Calculated formation energy and density of states near the Fermi level of crystals of space group P3m1

Here we compare 13 crystals of space group P3m1 in terms of their formation energy and density of states near the Fermi level. The values were computed with PBE, using Quantum ESPRESSO 7.5. The mean atomic mass is included for reference. It comes from the formula, not from the calculations.

| crystal | formation energy (eV/atom) | DOS within 0.2 eV of the Fermi level (states/eV per atom) | mean atomic mass (u) |
|---|---|---|---|
| Ga2BSbP2 | 0.1121 | 0.137 | 56 |
| Mn3TeS2 | -0.3351 | 0.441 | 59 |
| Cu7SiGe | 0.0116 | 0.252 | 61 |
| Si3Ge4Sn | 0.0728 | 0.091 | 62 |
| AlIn2As2N | -0.1620 | 0.111 | 70 |
| SiGe3Sn2 | 0.0910 | 0.066 | 81 |
| WSnC2 | 0.8081 | 0.256 | 82 |
| TaNbAsP | -0.7966 | 0.193 | 95 |
| Pt2RuMo3Si3 | -0.1395 | 0.389 | 96 |
| Cu2AgIr | 0.1704 | 0.687 | 107 |
| InAuSe2 | -0.2681 | 0.188 | 117 |
| NiAuSnSb | -0.1909 | 0.460 | 124 |
| Pt7SiGe | -0.2393 | 0.499 | 163 |

In this table, the mean atomic mass and the formation energy show no clear relation to each other. The formation energy is highest for WSnC2 (0.8081 eV/atom) and lowest for TaNbAsP (-0.7966 eV/atom).

Averaged over the 4 crystals that contain tin, the formation energy is 0.1953 eV/atom, compared with -0.1829 eV/atom for the remaining ones. With a mean atomic mass of 95 u for TaNbAsP and 96 u for Pt2RuMo3Si3, the two crystals are close in this respect, but their formation energy values of -0.7966 eV/atom and -0.1395 eV/atom are clearly apart.